# Computed minimum direct gaps for crystals that contain tin

For 7 crystals that contain tin, I calculated the minimum direct gaps with WC as implemented in GPAW 26.7.0. The results are collected in the following table. All calculations used structures that had previously been relaxed with HSE06. Unlike the other columns, the mean atomic mass was not calculated but obtained from the formula.

<table>
<tr><th>crystal</th><th>structure</th><th>mean atomic mass (u)</th><th>minimum direct gap (eV)</th></tr>
<tr><td>Cu2ZnSnS4</td><td>I-4</td><td>54.93</td><td>0.2</td></tr>
<tr><td>CdSn5S6</td><td>C2/m</td><td>74.86</td><td>0.4</td></tr>
<tr><td>SnO2</td><td>rutile</td><td>50.24</td><td>1.1</td></tr>
<tr><td>Cd2SiSnP4</td><td>I-4</td><td>61.94</td><td>1.1</td></tr>
<tr><td>ZnSnO3</td><td>R3c</td><td>46.42</td><td>1.3</td></tr>
<tr><td>Si3Sn3N8</td><td>C2</td><td>39.46</td><td>1.5</td></tr>
<tr><td>Ca2SiSnP4</td><td>I-4</td><td>43.86</td><td>1.8</td></tr>
</table>

The minimum direct gap ranges from 0.2 eV for Cu2ZnSnS4 to 1.8 eV for Ca2SiSnP4. The minimum direct gap and the mean atomic mass mostly move in opposite directions in this table: a larger minimum direct gap usually goes with a lower mean atomic mass. For CdSn5S6 and Cu2ZnSnS4, the trend is reversed: CdSn5S6 has the larger minimum direct gap of the two (0.4 eV and 0.2 eV), but the mean atomic mass of CdSn5S6 (74.86 u) is higher than that of Cu2ZnSnS4 (54.93 u). The mean minimum direct gap is 1.5 eV among the 3 crystals that contain silicon and 0.8 eV among the others.